The table lists the formation energy, mean nearest-neighbour distance and density of 10 crystals that contain vanadium. All values were calculated with PBEsol in VASP.

```
crystal,structure,formation energy (eV/atom),mean nearest-neighbour distance (Å),density (g/cm³)
ZrTi2VSi4,Pmmm,-0.511,2.60,5.0
V2MoO6,P4_2/mnm,-2.315,1.91,5.4
Ti2TaVSe8,Cmm2,-0.795,2.46,6.1
Nd2V2O7,Fd-3m,-2.959,2.00,6.5
VFeB,P-62m,-0.640,2.15,7.1
Ti2Nb3VN6,P3m1,-1.455,2.12,7.2
TaVBe2B2,P-6m2,-0.601,2.03,8.2
Ta2Nb3VC6,C2/m,-0.611,2.17,9.9
Ta4V6SiPb,P-3m1,-0.104,2.59,11.5
VIr2W,Imma,-0.336,2.57,18.1
```

The formation energy largely follows the mean nearest-neighbour distance. Crystals with a larger mean nearest-neighbour distance mostly show a higher formation energy. An exception is Ti2TaVSe8. Its mean nearest-neighbour distance of 2.46 Å is larger than the 2.03 Å of TaVBe2B2. Its formation energy of -0.795 eV/atom is lower than the -0.601 eV/atom of TaVBe2B2. On average, the formation energy is -0.528 eV/atom for the 4 crystals that contain tantalum. For the rest, it is -1.369 eV/atom. The formation energy ranges from -2.959 eV/atom for Nd2V2O7 to -0.104 eV/atom for Ta4V6SiPb.